**Maximum zone-centre phonon frequency without LO shift, elastic constant C12, lattice parameter a and minimum optical phonon frequency for a set of crystals of space group R-3 that contain oxygen**

For 8 crystals of space group R-3 that contain oxygen, the maximum zone-centre phonon frequency without LO shift, elastic constant C12, lattice parameter a and minimum optical phonon frequency were calculated with SevenNet-0+D3(BJ) using SevenNet 0.13.0. The results are given below.

```
crystal	max. phonon at Γ, no LO shift (cm⁻¹)	C12 (GPa)	a (Å)	min. optical phonon at Γ (cm⁻¹)
La2TiInO6	529.4	148.89	5.8236	26.6
LiBiO3	538.2	73.62	5.4778	86.7
La2InFeO6	626.2	154.48	5.7859	33.3
AlGaIn2O6	655.0	147.80	5.2926	93.2
Li8GeO6	666.6	83.14	5.3221	207.9
La2YAlO6	675.1	116.24	5.7737	86.6
La2LuAlO6	700.6	132.13	5.6879	67.8
Lu4Ti3O12	749.9	171.29	5.3777	26.1
```

At 171.29 GPa, the elastic constant C12 of Lu4Ti3O12 is the highest in the set. That of LiBiO3, 73.62 GPa, is the lowest. Where the elastic constant C12 is higher, the minimum optical phonon frequency is usually lower. The tendency does not hold for AlGaIn2O6 and La2YAlO6. The elastic constant C12 of AlGaIn2O6 is higher, 147.80 GPa against 116.24 GPa, but its minimum optical phonon frequency, 93.2 cm⁻¹, is higher than that of La2YAlO6, 86.6 cm⁻¹.